This table holds calculated density and mean nearest-neighbour distance for 14 crystals of four elements. The method was PET-OMat-S, and the program was UPET. Mean atomic mass comes from the formula, not from the calculations.

| crystal | structure | density (g/cm³) | mean atomic mass (u) | mean nearest-neighbour distance (Å) |
|---|---|---|---|---|
| Ba2VSbO6 | Amm2 | 3.61 | 54.34 | 1.98 |
| AlInB6N8 | Cm | 3.98 | 19.92 | 1.56 |
| ZrTi2MnO6 | R3 | 4.87 | 33.79 | 2.03 |
| CaTi4Cu3O12 | Im-3 | 4.92 | 30.71 | 2.01 |
| ScMn2InO6 | P-3m1 | 5.11 | 36.56 | 1.99 |
| TiNbV2Si4 | Pmmm | 5.19 | 44.37 | 2.51 |
| Li2TaNbO6 | P4/m | 5.45 | 38.37 | 2.07 |
| La2CoCuSb4 | P-4m2 | 7.44 | 110.92 | 2.92 |
| MgGePb2N4 | Aem2 | 7.49 | 70.92 | 2.03 |
| Ta3BiN4O4 | Cm | 8.34 | 72.65 | 1.98 |
| Ta8NiC4S8 | R-3m | 9.38 | 86.23 | 2.31 |
| Li3Zr2Ir3B | R3m | 10.30 | 87.86 | 2.24 |
| Al2W2BiSb | Amm2 | 11.47 | 125.40 | 2.80 |
| ZrTa2WC4 | Cmmm | 12.48 | 85.63 | 2.23 |

In most cases, where the mean atomic mass is higher, the mean nearest-neighbour distance is larger. Compare Ba2VSbO6 and ZrTi2MnO6. Ba2VSbO6 has the higher mean atomic mass, 54.34 u against 33.79 u. Its mean nearest-neighbour distance, 1.98 Å, is still smaller than the 2.03 Å of ZrTi2MnO6. The mean nearest-neighbour distance is largest for La2CoCuSb4 and smallest for AlInB6N8. The two values are 2.92 Å and 1.56 Å.